We look at 9 point defects in crystals that contain tellurium. Their defect formation energy, maximum gap near the Fermi level and outward shift of the neighbours were calculated with PBEsol. The code was the unnamed code.

```
crystal,crystal structure,defect,defect formation energy (eV),max. gap near the Fermi level (eV),mean outward shift of neighbours (Å)
Pt2TeSe3,–,"Pt-on-Te antisite, sheet, cell of 24 atoms",1.2,0.272,-0.09
MgZnTe2,R3m,"Te-on-Zn antisite (site 2 of 2), cell of 32 atoms",2.3,0.425,0.26
Sb4Te3S3,–,"Sb vacancy (next to 1 S and 5 Te), sheet, cell of 19 atoms",1.1,0.489,-0.15
ScSbTe2Se,–,"Se-on-Sb antisite, sheet, cell of 35 atoms",1.5,0.523,0.27
Bi5SbTe9,–,"Te vacancy (site 7 of 9), sheet, cell of 29 atoms",1.3,0.572,-0.11
Fe2TeSO8F2,C2,"O vacancy (site 3 of 4), cell of 27 atoms",2.5,0.595,-0.02
Zn5Te2S3,C2,"Zn vacancy (site 3 of 3), cell of 39 atoms",2.5,0.744,-0.26
Bi4Sb2Te9,–,"Bi-on-Sb antisite, sheet, cell of 30 atoms",-0.3,0.805,0.06
BaTe,CsCl type,"Te vacancy, cell of 31 atoms",-0.2,0.842,0.18
```

There is no clear link between outward shift of the neighbours and defect formation energy in these data. The outward shift of the neighbours ranges from -0.26 Å for the Zn vacancy in Zn5Te2S3 to 0.27 Å for the Se-on-Sb antisite in ScSbTe2Se.

The defects are neutral. Their energies are for atoms exchanged with the pure elements.